The table below lists the elastic constant C12, density and elastic constant C11 of 16 crystals that contain rhodium. All values were calculated with PET-OMat-S in UPET 0.3.1.

\begin{tabular}{lrrrr}
\hline
crystal & structure & C12 (GPa) & density (g/cm³) & C11 (GPa) \\
\hline
Rh4PbAs & R-3m & 140.2 & 10.76 & 173 \\
Ti5Al10Rh & P4mm & 75.3 & 4.04 & 179 \\
Al4CuRh & P4/mmm & 34.5 & 4.54 & 183 \\
Cu7Rh & P-6m2 & 137.6 & 8.48 & 195 \\
Li2ScTiRh4 & R-3m & 97.9 & 7.59 & 202 \\
NbAlRhW & P4mm & 194.9 & 10.66 & 203 \\
Al3NiCuRh & P4mm & 120.9 & 6.54 & 210 \\
Al2NiRh & P3m1 & 89.6 & 6.46 & 211 \\
NbGaRhRu & P4mm & 161.2 & 10.11 & 260 \\
CoCuRhMo & I-4m2 & 215.5 & 10.30 & 286 \\
Al3NiRhIr & P4mm & 126.2 & 9.18 & 287 \\
Al4CuRh5 & P4/mmm & 136.6 & 8.48 & 297 \\
Co6Ni5Rh & P3m1 & 136.4 & 9.28 & 330 \\
TiMnRhGe & F-43m & 116.8 & 8.63 & 339 \\
NiRh5 & P-6m2 & 155.8 & 11.61 & 379 \\
TiRh2W & P4/mmm & 108.3 & 12.18 & 416 \\
\hline
\end{tabular}

Among these crystals, the elastic constant C12 is highest for CoCuRhMo and lowest for Al4CuRh, with values of 215.5 GPa and 34.5 GPa respectively. There is a general tendency for the elastic constant C12 to be higher where the density is higher. The tendency does not hold for every pair. Compare TiRh2W and Cu7Rh: TiRh2W has the higher density (12.18 g/cm³ against 8.48 g/cm³), while its elastic constant C12 is lower (108.3 GPa against 137.6 GPa). It should be kept in mind that such calculations cannot show whether every one of these crystals can be made, and some of them exist only on paper.